Calculated volume per atom, lattice thermal conductivity at 300 K and Poisson's ratio of crystals of space group P3m1

This table gives calculated volume per atom, lattice thermal conductivity at 300 K and Poisson's ratio for 9 crystals of space group P3m1. The calculations used PET-OMat-S and were run in UPET.

```
crystal	volume per atom (Å³)	lattice thermal conductivity at 300 K (W/(m K))	Poisson's ratio
ZnCd5Te4Se2	33.0	3	0.33
Ga2BSbAs2	22.0	29	0.23
Al3GaIn2N6	12.5	60	0.27
Zn5CdSe2S4	22.3	7	0.30
GaBPN	12.0	104	0.20
GaInP2	23.6	40	0.26
ZnCd3Te2Se2	31.4	5	0.33
Al3Ga2InSb6	31.2	12	0.26
Al4AsP3	21.5	44	0.26
```

As a rule, a higher Poisson's ratio comes with a lower lattice thermal conductivity at 300 K here, with some exceptions. Al3GaIn2N6 and Ga2BSbAs2 are an exception. Al3GaIn2N6 has a higher Poisson's ratio than Ga2BSbAs2 (0.27 and 0.23), but a higher lattice thermal conductivity at 300 K (60 W/(m K) and 29 W/(m K)). Keep in mind that some of these crystals have only been described on paper. The calculations do not tell us whether all of them can be made.